Calculated formation energy, density, volume per atom and density of states near the Fermi level of crystals that contain vanadium

All entries are calculated values: the formation energy, density, volume per atom and density of states near the Fermi level of 9 crystals that contain vanadium, computed with LDA using SIESTA 5.4.2.

```
crystal    structure  formation energy (eV/atom)  density (g/cm³)  volume per atom (Å³)  DOS within 0.2 eV of the Fermi level (states/eV per atom)
HfVW            Imma                     −0.1145           13.986                16.356                                                        1.1
VGaGe2           R3m                      0.1659            6.846                16.126                                                        0.7
Zr2TiVSi4       Pmm2                     −0.5855            5.254                15.551                                                        0.5
HfV2WSi4          Pm                     −0.4183            8.563                13.976                                                        0.8
V3Pd2         I4/mmm                     −0.2270            9.153                13.268                                                        0.9
VSnO2           R-3m                     −1.9835            6.400                13.081                                                        0.9
VCr3Si4           R3                     −0.3844            5.613                11.806                                                        0.9
VWN              R3m                     −0.9126           12.587                10.941                                                        0.6
Hf2V2N3          R3m                     −1.7550           10.914                10.887                                                        0.4
```

With 16.356 Å³, HfVW has the largest volume per atom of all entries, whereas the volume per atom of Hf2V2N3, 10.887 Å³, is the smallest. A larger volume per atom is, for most entries, accompanied by a higher formation energy. Compared with V3Pd2, Zr2TiVSi4 combines a larger volume per atom (15.551 Å³ versus 13.268 Å³) with a lower formation energy (−0.5855 eV/atom versus −0.2270 eV/atom), contrary to the tendency stated above. Likewise, VSnO2 combines a larger volume per atom than VWN (13.081 Å³ versus 10.941 Å³) with a lower formation energy (−1.9835 eV/atom versus −0.9126 eV/atom). V3Pd2 and VSnO2 have nearly the same volume per atom (13.268 Å³ and 13.081 Å³) but clearly different formation energies (−0.2270 eV/atom and −1.9835 eV/atom).